**Crystals that contain scandium: maximum zone-centre phonon frequency without LO shift and elastic constant C33**

With MACE 0.3.16, the maximum zone-centre phonon frequency without LO shift and elastic constant C33 were computed at the MACE-MPA-0 level for 19 crystals that contain scandium, which are collected in the following table.

| crystal | structure | max. phonon at Γ, no LO shift (cm⁻¹) | C33 (GPa) |
|---|---|---|---|
| ScInB4N6 | P3m1 | 1085 | 421 |
| ScNO4 | I4_1/amd | 836 | 410 |
| Sc2TiAlO6 | R32 | 755 | 167 |
| LaScMn2O6 | P-3m1 | 682 | 221 |
| LaYSc2O6 | P-3m1 | 676 | 200 |
| Sc2AlGaN4 | P4/mmm | 670 | 287 |
| Sc2Hf3BC4 | R3m | 631 | 276 |
| Y2ScAlN4 | R-3m | 620 | 413 |
| Y2Sc3N5 | I4/mmm | 615 | 349 |
| La2YSc3O9 | P3m1 | 607 | 160 |
| LuScO3 | R-3c | 598 | 143 |
| Y2Sc2GaN5 | R3m | 593 | 351 |
| ScInN2 | P-4m2 | 571 | 154 |
| ScInO3 | P3m1 | 542 | 167 |
| ScTi2BiO6 | R3 | 484 | 188 |
| Sc4Sb2O | I4/mmm | 472 | 121 |
| ScAl2InSe6 | R3 | 266 | 100 |
| ScVMnCo | P4mm | 241 | 177 |
| ScPtSn2 | P4/mmm | 199 | 126 |

Crystals with a higher maximum zone-centre phonon frequency without LO shift tend to have a higher elastic constant C33 as well. Against this tendency, the elastic constant C33 of Sc2TiAlO6 (167 GPa) is lower than that of Y2Sc2GaN5 (351 GPa), even though the maximum zone-centre phonon frequency without LO shift of Sc2TiAlO6 (755 cm⁻¹) is higher than that of Y2Sc2GaN5 (593 cm⁻¹). At the upper end of the range of maximum zone-centre phonon frequency without LO shift lies ScInB4N6 with 1085 cm⁻¹. At the lower end lies ScPtSn2 with 199 cm⁻¹. Y2Sc3N5 and La2YSc3O9 have nearly the same maximum zone-centre phonon frequency without LO shift (615 cm⁻¹ and 607 cm⁻¹), but clearly different values of the elastic constant C33 (349 GPa and 160 GPa).